### Distance to the site's neighbours, maximum gap near the Fermi level and change in volume per atom: results for point defects in crystals that contain tellurium

For 10 point defects in crystals that contain tellurium, we calculated distance to the site's neighbours, maximum gap near the Fermi level and change in volume per atom with r2SCAN+D3(BJ) in the unnamed plane-wave code. The results are in the table.

```
crystal       crystal structure                      defect  mean distance to neighbours (Å)  max. gap near the Fermi level (eV)  change in volume (%)
ZnTe                   wurtzite  Ca-doped, cell of 36 atoms                           2.9488                                 1.9                  2.66
Ga3InTe2Se2                P3m1                    11.1% Sn                           2.6745                                 0.7                  0.10
As2Te3                     R-3m  In-doped, cell of 35 atoms                           2.8265                                 0.2                 -0.81
BaTe                  CsCl type  Br-doped, cell of 32 atoms                           3.6963                                 1.2                 -0.87
Sb2TeSe2                    R3m  As-doped, cell of 35 atoms                           2.9067                                 0.5                 -0.88
Cd8TeSe3S4                   Pm   P-doped, cell of 32 atoms                           2.4885                                 0.9                 -1.05
Ga3In3Te4Se2                 Cm  Br-doped, cell of 36 atoms                           2.7997                                 0.9                 -1.09
Bi2TeI                     R-3m  As-doped, cell of 32 atoms                           2.8323                                 0.3                 -2.31
Bi2Te3                     R-3m  Mn-doped, cell of 35 atoms                           2.9060                                 0.9                 -2.37
BeTe                zinc blende                     6.25% S                           2.1736                                 2.3                 -2.54
```

The largest maximum gap near the Fermi level is found for BeTe with 6.25% S (2.3 eV), the smallest maximum gap near the Fermi level for In-doped As2Te3 (0.2 eV). Knowing the change in volume per atom of a crystal here does not tell much about its maximum gap near the Fermi level.